We ran MACE-MPA-0 calculations in MACE 0.3.16 for 13 crystals of space group R3m, and the table shows the resulting shear modulus, volume per atom, longitudinal speed of sound and Poisson's ratio.

```
crystal	shear modulus (GPa)	volume per atom (Å³)	longitudinal speed of sound (km/s)	Poisson's ratio
VTl3SeS3	10.14	27.9	2.5	0.3273
CuAg3SO	5.20	20.9	3.4	0.4580
KTiPI	17.75	27.5	4.0	0.2900
Sn4S7O	27.06	23.0	4.4	0.2630
Si5Sn3	25.63	25.7	5.1	0.3390
SiGe9	43.20	23.0	5.2	0.2578
Ga2AsP	40.27	22.2	5.3	0.2711
ScAlSb2O6	37.12	13.6	5.3	0.3234
TiTa2Co9	94.21	12.1	5.7	0.3130
Ta2NbCo9	101.72	12.2	5.8	0.3120
Ti3NbCo8	66.81	12.6	6.0	0.3463
NbVCS	66.73	12.8	6.1	0.2872
ZrHf4PC4	146.73	13.6	6.3	0.2416
```

- At the upper end of the shear modulus range is ZrHf4PC4, with 146.73 GPa. At the lower end is CuAg3SO, with 5.20 GPa.
- Looking at shear modulus and longitudinal speed of sound side by side, most crystals with a higher shear modulus also show a higher longitudinal speed of sound.
- The trend does not hold for TiTa2Co9 and NbVCS. TiTa2Co9 has a higher shear modulus than NbVCS (94.21 GPa and 66.73 GPa). Its longitudinal speed of sound of 5.7 km/s is still lower than the 6.1 km/s of NbVCS.
- Averaged over the 3 crystals that contain cobalt, the shear modulus is 87.58 GPa. For the remaining crystals it is 41.98 GPa.